The values of band gap and formation energy shown here for 9 crystals of space group Amm2 that contain oxygen were obtained from calculations with PBE, run in Quantum ESPRESSO 7.5.

```
crystal,band gap (eV),formation energy (eV/atom)
LiCu3O8,0.0,-0.239
Cu3AuO8,0.0,-0.008
Ba3ZrNbSnO9,0.0,-2.722
ZrHfS3O,0.0,-1.893
NbV3O10,1.6,-2.335
Mg3Zn5O8,1.7,-1.852
Ba2CaTi3O9,2.3,-3.091
Ba2CaZr3O9,3.3,-3.241
Ba2CaHf3O9,3.8,-3.325
```

There is a general tendency for a higher formation energy to go with a smaller band gap. The comparison of Mg3Zn5O8 with Ba3ZrNbSnO9 runs against the tendency: the formation energy of Mg3Zn5O8 is higher (-1.852 eV/atom against -2.722 eV/atom), whereas its band gap is larger (1.7 eV against 0.0 eV).